# Crystals that contain manganese and their density of states near the Fermi level and degree of spin polarisation near the Fermi level

The table below holds 9 crystals that contain manganese. Its columns give the density of states near the Fermi level and degree of spin polarisation near the Fermi level. The values come from calculations with r2SCAN in GPAW. Before these calculations, all structures had been relaxed with PBEsol. Unlike the other columns, the mean atomic mass is not computed. It is taken from the formula.

```
crystal	structure	DOS within 0.2 eV of the Fermi level (states/eV per atom)	mean atomic mass (u)	degree of spin polarisation (%)
MnPt7	Cmmm	1.02	177.6	13.7
MnFe2Co3	Pmmm	0.90	57.2	49.6
Mn4Co2SiSn	P-4m2	0.90	60.6	37.3
Mn4Co2SiPb	P-4m2	0.79	71.6	44.4
Mn2Au3Ir3	P-4m2	0.72	159.7	36.6
MnNi	CsCl type	0.56	56.8	44.5
MnFe2Pd3	Pmmm	0.53	81.0	50.0
MnNi2Si	Heusler	0.52	50.1	25.8
MnPd	CsCl type	0.45	80.7	34.8
```

In this table, knowing the mean atomic mass of a crystal tells us little about its degree of spin polarisation near the Fermi level. For MnFe2Pd3 and MnPd, the mean atomic mass nearly matches, at 81.0 u and 80.7 u. The degree of spin polarisation near the Fermi level clearly does not, at 50.0 % and 34.8 %.